### Electron affinity, band gap and ionisation energy of films that contain selenium

The table lists electron affinity, band gap and ionisation energy for 13 films that contain selenium, calculated with LDA in PySCF 2.15.1. Geometries come from a prior relaxation with PBEsol.

| crystal | crystal structure | film | electron affinity (eV) | band gap (eV) | ionisation energy (eV) |
|---|---|---|---|---|---|
| Cd2SeS(11-20) | P3m1 | 4.2 Å | 3.899 | 2.27 | 6.169 |
| ZnSe(10-10) | wurtzite | 3.4 Å | 3.508 | 2.31 | 5.814 |
| CdSe(110) | zinc blende | 6.5 Å | 4.305 | 1.43 | 5.734 |
| In2SeS(100) | Pmn2_1 | 8.1 Å | 4.849 | 0.80 | 5.648 |
| Hg5Se4S(11-20) | R3m | 8.6 Å | 4.969 | 0.53 | 5.502 |
| HgSe(11-20) | wurtzite | 10.9 Å | 4.931 | 0.50 | 5.429 |
| Ge3Se2O4(101) | – | 7 Å, Se at the surface | 4.793 | 0.60 | 5.395 |
| Pb2SeS(100) | Pmn2_1 | 4.3 Å | 3.601 | 1.43 | 5.035 |
| SnPb4Te4Se(11-20) | R3m | 9.1 Å | 4.204 | 0.70 | 4.908 |
| Ge2SnTe2Se(010) | Cm | 4.2 Å | 4.141 | 0.66 | 4.797 |
| SnSe(110) | rock salt | 8.4 Å | 4.167 | 0.62 | 4.783 |
| Sn3Se2S(10-10) | P-3m1 | 14.4 Å | 4.518 | 0.21 | 4.726 |
| SnPbTeSe(11-20) | R3m | 6.6 Å | 4.351 | 0.33 | 4.677 |

ZnSe(10-10) has the largest band gap (2.31 eV), Sn3Se2S(10-10) the smallest band gap (0.21 eV). Where the ionisation energy is higher, the band gap is mostly larger as well. Hg5Se4S(11-20) is an exception: its ionisation energy is higher than that of SnPb4Te4Se(11-20) (5.502 eV against 4.908 eV), yet its band gap is smaller (0.53 eV against 0.70 eV).